Net spin moment per atom and degree of spin polarisation near the Fermi level across crystals of two elements

The net spin moment per atom and degree of spin polarisation near the Fermi level below were calculated for 7 crystals of two elements with r2SCAN, using the unnamed plane-wave code. Structures come from an earlier relaxation with PBEsol. Mean atomic masses come from the formulas, not from the calculations.

| crystal | structure | mean atomic mass (u) | net moment per atom (μB) | degree of spin polarisation (%) |
|---|---|---|---|---|
| MnCo | P4/mmm | 56.9 | 1.3 | 4.52 |
| Co3Se4 | C2/m | 70.4 | 0.2 | 8.19 |
| MnTe | rock salt | 91.3 | 2.4 | 13.86 |
| MnNi3 | Cu3Au type | 57.8 | 1.4 | 23.19 |
| CoRh | Amm2 | 80.9 | 1.4 | 41.04 |
| FeNi3 | Cu3Au type | 58.0 | 1.3 | 59.05 |
| MoO2 | rutile | 42.6 | 0.7 | 100.00 |

MoO2 tops the table in degree of spin polarisation near the Fermi level with 100.00 %, while MnCo is at the bottom with 4.52 %. Across these crystals, mean atomic mass and degree of spin polarisation near the Fermi level do not follow each other in any clear way. The 3 crystals that contain manganese have a mean degree of spin polarisation near the Fermi level of 13.86 %, the others one of 52.07 %. Compare MnCo and FeNi3: nearly equal mean atomic mass (56.9 u, 58.0 u), clearly different degree of spin polarisation near the Fermi level (4.52 %, 59.05 %).